# Crystals of space group P2/m that contain palladium: maximum atomic spin moment, lattice parameter c and density

For 7 crystals of space group P2/m that contain palladium, the table gives the maximum atomic spin moment, lattice parameter c and density as calculated in the unnamed plane-wave code at the PBEsol level.

| crystal | max. spin moment of an atom (μB) | c (Å) | density (g/cm³) |
|---|---|---|---|
| Fe3Ag4Pd3Pt2 | 3.206 | 8.65 | 12.27 |
| Mn4Fe3Pd3Pt2 | 3.265 | 8.53 | 11.26 |
| Fe3Cu4Pd3Pt2 | 3.091 | 8.34 | 12.00 |
| Fe3Ni4Pd3Pt2 | 3.096 | 8.29 | 12.13 |
| MnFe4Pd5 | 3.593 | 7.85 | 10.04 |
| Co8PdRu | 1.775 | 7.47 | 10.04 |
| Co3Ni4Pd | 1.762 | 5.55 | 9.78 |

The lattice parameter c is largest for Fe3Ag4Pd3Pt2, at 8.65 Å, and smallest for Co3Ni4Pd, at 5.55 Å. Crystals with a larger lattice parameter c mostly have a higher density as well. Mn4Fe3Pd3Pt2 and Fe3Ni4Pd3Pt2 go against this tendency. Mn4Fe3Pd3Pt2 has the larger lattice parameter c (8.53 Å against 8.29 Å), yet its density is lower: 11.26 g/cm³ against 12.13 g/cm³. The 4 crystals that contain platinum have a mean lattice parameter c of 8.45 Å, the others a mean of 6.96 Å.